## Computed Debye temperature, elastic constant C33, minimum optical phonon frequency and maximum zone-centre phonon frequency without LO shift of selected crystals of space group R3m

Listed here are 11 crystals of space group R3m with their Debye temperature, elastic constant C33, minimum optical phonon frequency and maximum zone-centre phonon frequency without LO shift. The values were calculated with PET-MAD-S 1.6, using UPET 0.3.1.

\begin{tabular}{lrrrr}
\hline
crystal & elastic Debye temperature (K) & C33 (GPa) & min. optical phonon at Γ (cm⁻¹) & max. phonon at Γ, no LO shift (cm⁻¹) \\
\hline
Sr2CdPt & 147 & 41.6 & 65 & 165.46 \\
BaHfBiAs & 227 & 104.3 & 80 & 164.19 \\
BaPH & 271 & 51.5 & 140 & 2156.80 \\
AlB4As2P3 & 708 & 319.3 & 89 & 745.53 \\
GeSn2Pb & 174 & 74.3 & 30 & 202.83 \\
ScAl2InN4 & 780 & 516.8 & 133 & 747.68 \\
HfWMoC2 & 458 & 424.4 & 90 & 570.86 \\
HgZnTe2 & 169 & 81.7 & 32 & 172.60 \\
ZnAlAsS & 372 & 136.6 & 73 & 403.24 \\
Ti4WC2N3 & 681 & 428.3 & 76 & 644.87 \\
Zr2HfNb2N5 & 528 & 345.1 & 85 & 530.89 \\
\hline
\end{tabular}

As a rule, though not without exceptions, the crystals whose maximum zone-centre phonon frequency without LO shift is higher also have the higher minimum optical phonon frequency. Compared with BaHfBiAs, GeSn2Pb has the higher maximum zone-centre phonon frequency without LO shift (202.83 cm⁻¹ against 164.19 cm⁻¹) and yet the lower minimum optical phonon frequency (30 cm⁻¹ against 80 cm⁻¹). The maximum zone-centre phonon frequency without LO shift is highest for BaPH and lowest for BaHfBiAs, the two values being 2156.80 cm⁻¹ and 164.19 cm⁻¹.